### A table of band gaps for crystals with the wurtzite structure

Calculated band gaps are given for 7 crystals with the wurtzite structure, using revPBE+D3(BJ) as implemented in Quantum ESPRESSO. The structures used here come from relaxations with PBE. The formula alone determines the mean atomic mass listed in the table.

```
crystal,mean atomic mass (u),band gap (eV)
AlSb,74.4,0.96
CdS,72.2,1.26
ZnSe,72.2,1.33
AlAs,51.0,1.70
AlP,29.0,2.02
SiC,20.0,2.37
AlN,20.5,4.12
```

Across the set, band gap spans 0.96 eV (AlSb) to 4.12 eV (AlN). In general, band gap falls as mean atomic mass rises in this set. For AlN and SiC, the trend is reversed: 20.5 u against 20.0 u in mean atomic mass, but 4.12 eV against 2.37 eV in band gap, so the band gap of AlN is larger. Replacing one element by its heavier group neighbour lowers band gap each time: AlN 4.12 eV, AlP 2.02 eV, AlAs 1.70 eV, AlSb 0.96 eV.

With revPBE+D3(BJ), calculated band gaps tend to fall below measured values.